For 8 crystals of space group Pmn2_1, the mean nearest-neighbour distance and transverse speed of sound were calculated with PBEsol in VASP and are given in the table.

| crystal | mean nearest-neighbour distance (Å) | transverse speed of sound (km/s) |
|---|---|---|
| AlHO2 | 1.3610 | 6.52 |
| AlGaPN | 2.0243 | 3.82 |
| GaAlAs2 | 2.4527 | 2.99 |
| PdPtSi2 | 2.4249 | 2.74 |
| LiAgH2 | 1.8328 | 2.18 |
| In2SeS | 2.5809 | 1.85 |
| K2Na2AsCl | 3.0257 | 1.73 |
| In2PBr | 2.6280 | 1.63 |

The mean nearest-neighbour distance tends to fall as the transverse speed of sound rises across the table. The tendency does not hold for GaAlAs2 and LiAgH2. Although GaAlAs2 has a higher transverse speed of sound, 2.99 km/s against 2.18 km/s, its mean nearest-neighbour distance of 2.4527 Å is larger than the 1.8328 Å of LiAgH2. The mean nearest-neighbour distance ranges from 1.3610 Å for AlHO2 to 3.0257 Å for K2Na2AsCl.